Mean nearest-neighbour distance, bulk modulus, transverse speed of sound and Poisson's ratio for a set of crystals of four elements

Here we collect calculated values of the mean nearest-neighbour distance, bulk modulus, transverse speed of sound and Poisson's ratio for 6 crystals of four elements. Every value comes from PBE calculations run in VASP.

```
crystal             mean nearest-neighbour distance (Å)  bulk modulus (GPa)  transverse speed of sound (km/s)  Poisson's ratio
RbNaTa2O6 (P4/mmm)                                2.166               188.7                             3.820           0.2646
ZnCd3Te2Se2 (P3m1)                                2.689                40.2                             1.589           0.3478
Ba2TiPbO6 (P4mm)                                  2.163               104.5                             3.075           0.2413
Zn2SiGeP4 (I-4)                                   2.311                79.0                             3.717           0.2336
Mg2Cd2Te3Se (R3m)                                 2.749                36.7                             1.699           0.3402
Cs2GaAgF6 (Fm-3m)                                 2.255                40.6                             1.417           0.3830
```

The bulk modulus and the mean nearest-neighbour distance tend to move in opposite directions: a higher bulk modulus mostly goes with a smaller mean nearest-neighbour distance. The trend does not hold for RbNaTa2O6 and Ba2TiPbO6. Although the bulk modulus of RbNaTa2O6 is higher (188.7 GPa against 104.5 GPa), its mean nearest-neighbour distance of 2.166 Å is larger than the 2.163 Å of Ba2TiPbO6. The mean nearest-neighbour distance ranges from 2.163 Å for Ba2TiPbO6 up to 2.749 Å for Mg2Cd2Te3Se.

Calculations of this kind do not show whether all of these crystals can actually be made, and some of them exist only on paper.